Computed volume per atom and density of selected crystals of three elements

Calculations with PBE in VASP 6.6.1 were carried out for 18 crystals of three elements, and the resulting volume per atom and density are collected below. Unlike the other values, the mean atomic mass was not calculated but taken from the formula.

| crystal | structure | mean atomic mass (u) | volume per atom (Å³) | density (g/cm³) |
|---|---|---|---|---|
| Li4CF | P4/mmm | 10 | 10.6 | 1.53 |
| Cs2NaP | P4/mmm | 80 | 51.4 | 2.58 |
| Ca2Si3N3 | R32 | 26 | 15.0 | 2.85 |
| ScGa5S | F-43m | 61 | 32.3 | 3.13 |
| NaCuH3 | P2_1 | 18 | 8.6 | 3.45 |
| Ga2SiS | P-4m2 | 50 | 22.3 | 3.71 |
| Sc2SnSe5 | P4mm | 75 | 31.3 | 4.01 |
| BeCd2S3 | Imm2 | 55 | 21.6 | 4.23 |
| Zn2CdS3 | I-4m2 | 57 | 22.0 | 4.27 |
| Mg2Zn3O | P6/mmm | 43 | 16.3 | 4.43 |
| PdPt2S6 | P-31m | 77 | 23.2 | 5.48 |
| CdSb2O4 | P-1 | 60 | 17.1 | 5.83 |
| Zr4TiC5 | P-1 | 47 | 12.5 | 6.27 |
| CaPb2F6 | Immm | 63 | 16.6 | 6.31 |
| ZrHfSe4 | P4/mmm | 98 | 23.6 | 6.86 |
| Dy2BiP3 | P-6m2 | 104 | 22.6 | 7.68 |
| Ta3AgSi3 | Pm-3m | 105 | 20.5 | 8.52 |
| TaGeI | P4/nmm | 127 | 23.3 | 9.04 |

Of the crystals listed, Cs2NaP has the largest volume per atom, at 51.4 Å³, and NaCuH3 the smallest, at 8.6 Å³. A higher mean atomic mass mostly goes with a larger volume per atom. One departure from this is found for Ta3AgSi3 compared with ScGa5S. The mean atomic mass is higher for Ta3AgSi3 (105 u against 61 u), but the volume per atom is smaller (20.5 Å³ against 32.3 Å³).